The maximum zone-centre phonon frequency without LO shift, Young's modulus and mean nearest-neighbour distance of crystals that contain hafnium from calculation

The maximum zone-centre phonon frequency without LO shift, Young's modulus and mean nearest-neighbour distance reported here for 18 crystals that contain hafnium are calculated values. I obtained them with PET-MAD-S 1.6+D3(BJ), as implemented in UPET, and list them in the table.

```
crystal	structure	max. phonon at Γ, no LO shift (cm⁻¹)	Young's modulus (GPa)	mean nearest-neighbour distance (Å)
HfSiC2	P6_3mc	898	200.2	1.9390
HfSiC2	P3m1	874	186.4	1.9717
Ba2Hf2N3F3	P-4m2	860	186.2	2.2729
HfSiSn2O8	Cmmm	829	312.1	1.9091
HfGeSeS3	P3m1	389	51.2	2.5006
HfSnSe2S2	P-3m1	359	63.1	2.6183
Hf2TiSnS8	Cm	356	57.4	2.4985
HfPtS4	C2/m	344	62.1	2.4385
Hf3TiSe4S4	P3m1	331	50.2	2.5541
Hf3Se2S4	P3m1	321	47.6	2.5687
Zr2HfSe3S3	P3m1	321	58.4	2.5988
Hf3Se2S4	C2/m	316	48.9	2.5620
ZrHf2Se3S3	P3m1	314	56.7	2.6047
Hf2Se3S	P3m1	301	53.9	2.6229
Hf4TiSe10	C2/m	271	61.7	2.6255
HfPtSe4	P2/m	225	51.4	2.5726
ZrHfI8	P2	221	19.7	2.7695
HfSnI8	P2	192	19.9	2.7772
```

Crystals with a higher maximum zone-centre phonon frequency without LO shift tend to have a smaller mean nearest-neighbour distance, although the trend is not strict. This does not hold for HfSnSe2S2 and Hf3Se2S4 (C2/m). Although HfSnSe2S2 has the higher maximum zone-centre phonon frequency without LO shift (359 cm⁻¹ against 316 cm⁻¹), its mean nearest-neighbour distance (2.6183 Å) is larger than that of Hf3Se2S4 (C2/m) (2.5620 Å).